# Density of states near the Fermi level, volume per atom and lattice parameter c for a set of crystals of the NiAs type

Below are 10 crystals of the NiAs type with their density of states near the Fermi level, volume per atom and lattice parameter c. I computed every value in VASP at the SCAN level.

```
crystal,DOS within 0.2 eV of the Fermi level (states/eV per atom),volume per atom (Å³),c (Å)
AuSn,0.303,22.33,5.5322
BeTe,0.138,19.10,5.9692
NiBi,0.592,19.05,5.2781
CuPt,1.200,14.69,4.6967
MoN,0.834,10.03,5.5334
VS,0.729,13.15,6.0762
NbS,0.651,15.72,6.6681
SbS,0.442,22.61,7.9718
NiSb,0.450,16.84,5.0962
SiGe,0.329,17.74,5.8466
```

Crystals with a higher density of states near the Fermi level mostly have a smaller volume per atom. This does not hold for SbS and BeTe: SbS has the higher density of states near the Fermi level of the two, 0.442 states/eV per atom against 0.138 states/eV per atom, and still the larger volume per atom, 22.61 Å³ against 19.10 Å³. SbS and NiSb have nearly the same density of states near the Fermi level (0.442 states/eV per atom and 0.450 states/eV per atom), but clearly different volume per atom: 22.61 Å³ against 16.84 Å³.